The table lists the distance to the site's neighbours and change in volume per atom of 17 point defects in crystals that contain titanium, calculated with PET-OMAD-S in UPET 0.3.1.

```
crystal     crystal structure                                                               defect  mean distance to neighbours (Å)  change in volume (%)
TiSnSe                   P3m1                                                               25% In                             3.20                −0.361
Ti2Ag                  I4/mmm                                           Mg-doped, cell of 27 atoms                             2.91                 0.621
TiPd2                  I4/mmm                                           Zr-doped, cell of 27 atoms                             2.90                 1.452
ZrTi2                   P-6m2                                           Ta-doped, cell of 36 atoms                             2.89                −0.628
LaTi3Si4                   Pm                                                               25% Sb                             2.87                 6.345
Ti6AuIr                  Pm-3                                           Li-doped, cell of 32 atoms                             2.83                −0.024
TiAl6Mo                P4/mmm  Sc-doped, −1.2% biaxial strain in the (001) plane, cell of 32 atoms                             2.80                 0.686
TiSi                     Pnma                                                               25% Mg                             2.70                 4.671
TiAl5Ru6                 Cmmm                                           In-doped, cell of 36 atoms                             2.66                 1.367
TiRu                CsCl type                                                              6.25% W                             2.63                 0.363
TiS2                 I4_1/amd                                           In-doped, cell of 24 atoms                             2.59                 3.553
TiS                 NiAs type                                            V-doped, cell of 36 atoms                             2.42                −0.611
Ti2CuS4                spinel                                           In-doped, cell of 28 atoms                             2.42                 3.384
Ti4Co7Ge6               Im-3m                                           Al-doped, cell of 34 atoms                             2.41                 0.074
HfTi3N4                  Pmmm                                                              6.25% P                             2.35                 3.969
TiVRuC                  P-3m1                                           Cl-doped, cell of 32 atoms                             2.23                 2.199
Ti3Mo3C2N4               P3m1                                                              8.33% O                             2.16                −0.038
```

The distance to the site's neighbours is largest for TiSnSe with 25% In, at 3.20 Å, and smallest for Ti3Mo3C2N4 with 8.33% O, at 2.16 Å. The values show no systematic dependence of the change in volume per atom on the distance to the site's neighbours. TiRu with 6.25% W and In-doped TiS2 have nearly the same distance to the site's neighbours (2.63 Å and 2.59 Å) but clearly different values of change in volume per atom (0.363 % and 3.553 %).